### Computed band gaps for crystals that contain caesium

The band gaps of 9 crystals that contain caesium were computed with TPSS in VASP. The table collects the results. We took the structures from earlier relaxations with PBE. Mean atomic masses are taken from the formulas, not from the calculations.

| crystal | structure | mean atomic mass (u) | band gap (eV) |
|---|---|---|---|
| CsBaSb4 | Pm | 126 | 0.00 |
| Cs2SnPbI6 | P4/mmm | 135 | 0.96 |
| Cs2GePbI6 | P4/m | 131 | 1.11 |
| CsPt2Se3 | R-3m | 127 | 1.12 |
| Cs2SnPbI5Cl | Pmmm | 126 | 1.12 |
| Cs2SnPbI3Cl3 | Pmmm | 108 | 1.14 |
| Cs2SnPbCl6 | P4/mmm | 80 | 1.54 |
| Cs2LiLaCl6 | P4/mmm | 62 | 3.74 |
| Cs5ICl4 | P4/mmm | 93 | 4.54 |

Crystals with a larger band gap mostly have a lower mean atomic mass. Compare Cs2GePbI6 and CsBaSb4. The band gap is 1.11 eV for Cs2GePbI6 and 0.00 eV for CsBaSb4. The mean atomic mass of Cs2GePbI6, 131 u, is nevertheless higher than that of CsBaSb4, 126 u. The band gap is largest for Cs5ICl4 and smallest for CsBaSb4. The 5 crystals that contain chlorine have a mean band gap of 2.42 eV. The others have a mean of 0.80 eV.